Crystals with the rock-salt structure: density and lattice parameter a

The table lists the density and lattice parameter a of 8 crystals with the rock-salt structure, calculated with PBE in VASP 6.6.1. Mean atomic mass is taken from the formula, not from the calculations.

| crystal | density (g/cm³) | mean atomic mass (u) | a (Å) |
|---|---|---|---|
| SrB | 3.1 | 49.22 | 5.961 |
| SrTe | 4.7 | 107.61 | 6.725 |
| BeSn | 5.8 | 63.86 | 5.258 |
| SbSe | 6.2 | 100.37 | 5.998 |
| AgI | 6.7 | 117.39 | 6.157 |
| SmF | 7.9 | 84.68 | 5.224 |
| BeOs | 14.3 | 99.62 | 4.519 |
| OsH | 19.2 | 95.62 | 4.048 |

The largest lattice parameter a belongs to SrTe, at 6.725 Å. The smallest lattice parameter a belongs to OsH, at 4.048 Å. In most cases, the lattice parameter a is smaller where the density is higher. One case against the trend: for AgI the density is 6.7 g/cm³ and the lattice parameter a is 6.157 Å, for SrB the density is 3.1 g/cm³ and the lattice parameter a is 5.961 Å. The higher density here comes with the larger lattice parameter a. As a rule PBE gives slightly larger volumes than experiment, hence slightly lower densities.